Crystals that contain phosphorus, computed formation energy and density

This table covers 7 crystals that contain phosphorus. The columns give formation energy and density, calculated with HSE06 in the unnamed code.

| crystal | formation energy (eV/atom) | density (g/cm³) |
|---|---|---|
| CaCuP (P6_3/mmc) | −0.9638 | 4.01 |
| AlGa4P4N (R3m) | −0.4518 | 4.02 |
| Ga3CuP2S2 (P-4m2) | −0.6131 | 4.20 |
| AlGa3As2P2 (P-1) | −0.3398 | 4.22 |
| P2SeO2 (I4/mmm) | −0.0528 | 4.70 |
| AlIn5As3P3 (P3m1) | −0.3793 | 4.87 |
| Ga4P3N (Pm-3m) | 0.2792 | 5.32 |

The formation energy is highest for Ga4P3N (0.2792 eV/atom) and lowest for CaCuP (−0.9638 eV/atom). A higher density mostly goes with a higher formation energy. Compare Ga3CuP2S2 and AlGa4P4N. For Ga3CuP2S2, the density is 4.20 g/cm³, for AlGa4P4N it is 4.02 g/cm³. So the density of Ga3CuP2S2 is higher. But the formation energy of Ga3CuP2S2, −0.6131 eV/atom, is lower than that of AlGa4P4N, −0.4518 eV/atom. CaCuP and AlGa4P4N almost match in density (4.01 g/cm³, 4.02 g/cm³). In formation energy they differ clearly (−0.9638 eV/atom, −0.4518 eV/atom).